# Data on band gap, electron affinity and ionisation energy for single layers

For each of 7 single layers, the table gives band gap, electron affinity and ionisation energy. The values come from calculations with PW91, carried out in VASP 6.6.1. The calculations used structures previously relaxed with PBEsol.

```
crystal      band gap (eV)  electron affinity (eV)  ionisation energy (eV)
ZnGeI4                 1.6                     4.0                     5.6
In12TeSe10S            1.7                     4.2                     6.0
HgGeI4                 1.0                     4.8                     5.9
AlClO                  5.9                     2.0                     7.9
CdGeI4                 2.0                     3.9                     5.9
MoSe2                  1.6                     3.8                     5.4
Al6Se5S                2.1                     3.9                     6.0
```

Of all entries, AlClO has the largest band gap, 5.9 eV, and HgGeI4 the smallest band gap, 1.0 eV. A higher ionisation energy mostly goes with a larger band gap in this set. The tendency does not hold in every case. Compare HgGeI4 and ZnGeI4: the former has the higher ionisation energy (5.9 eV against 5.6 eV), but its band gap is smaller (1.0 eV against 1.6 eV).